Crystals of four elements: calculated Poisson's ratio and Debye temperature

We report the Poisson's ratio and Debye temperature of 9 crystals of four elements, calculated at the SevenNet-l3i5 level with SevenNet 0.13.0.

| crystal | structure | Poisson's ratio | elastic Debye temperature (K) |
|---|---|---|---|
| Na2SrCdSb2 | Pmc2_1 | 0.350 | 150.4 |
| AlIn4SbAs4 | Cm | 0.315 | 219.7 |
| HfNiIrSi2 | Cccm | 0.378 | 301.0 |
| ZrAlWC | P3m1 | 0.317 | 343.3 |
| LaScTa2O8 | P2 | 0.345 | 364.6 |
| CsAlSiO4 | Pnc2 | 0.273 | 376.3 |
| MgIn4CdO8 | F-43m | 0.337 | 392.8 |
| VAlSi2S2 | P4mm | 0.317 | 429.4 |
| ZrHf2NbO8 | C2/m | 0.340 | 460.3 |

Of the crystals considered, HfNiIrSi2 has the highest Poisson's ratio, at 0.378, whereas CsAlSiO4 has the lowest, at 0.273. No clear relationship between the Debye temperature and the Poisson's ratio emerges from this table. Calculations of this kind do not establish whether all of these crystals can be synthesised, and some exist only on paper.